Density and volume per atom across crystals of space group R-3m

Table entries give the density and volume per atom for 6 crystals of space group R-3m. These values come from PBE calculations carried out in VASP. The column of mean atomic masses is derived from the formula, not from the calculations.

```
crystal	density (g/cm³)	mean atomic mass (u)	volume per atom (Å³)
NiSi	6.2	43	11.56
AgPd	10.9	107	16.37
Zr3Si2	5.2	66	21.07
Sb2Se3	5.5	96	29.19
In2SbSe3	5.5	98	29.53
ScGaTe3	4.8	99	34.31
```

The table shows a tendency for the volume per atom to decrease as the density increases. The tendency does not hold for In2SbSe3 and Zr3Si2: In2SbSe3 has the higher density, 5.5 g/cm³ against 5.2 g/cm³, but a larger volume per atom, 29.53 Å³ against 21.07 Å³. A larger volume per atom does not make In2SbSe3 less dense than Zr3Si2. The atoms of In2SbSe3 are heavier on average, 98 u compared with 66 u. Because density is mean atomic mass over volume per atom, the heavier atoms lead to the higher density. The density ranges from 4.8 g/cm³ for ScGaTe3 to 10.9 g/cm³ for AgPd.